Log entry: density of states near the Fermi level and defect formation energy of point defects in crystals that contain yttrium

The table below lists density of states near the Fermi level and defect formation energy for 6 point defects in crystals that contain yttrium, all calculated with PBEsol in CP2K.

| crystal | crystal structure | defect | DOS within 0.4 eV of the Fermi level (states/eV per atom) | defect formation energy (eV) |
|---|---|---|---|---|
| CaYPS | Pmmm | Ca vacancy, −1.6% biaxial strain in the (100) plane, cell of 31 atoms | 0.226 | 5.8 |
| YRu2Si2 | I4/mmm | Si vacancy, cell of 24 atoms | 0.664 | 4.7 |
| LaYB4C4 | P4/m | Y vacancy, cell of 39 atoms | 0.136 | 4.0 |
| YAl2 | cubic Laves | B interstitial, cell of 25 atoms | 0.414 | 1.9 |
| YSc2N3 | P-3m1 | Sc-on-Y antisite, cell of 24 atoms | 0.040 | -0.5 |
| YB2 | P6/mmm | O interstitial, cell of 25 atoms | 0.286 | -2.1 |

We see no clear connection between density of states near the Fermi level and defect formation energy for these crystals. The Ca vacancy in CaYPS comes out with the highest defect formation energy, 5.8 eV. The lowest defect formation energy belongs to the O interstitial in YB2, at -2.1 eV. All defects here are neutral. Their energies refer to atoms exchanged with the pure elements.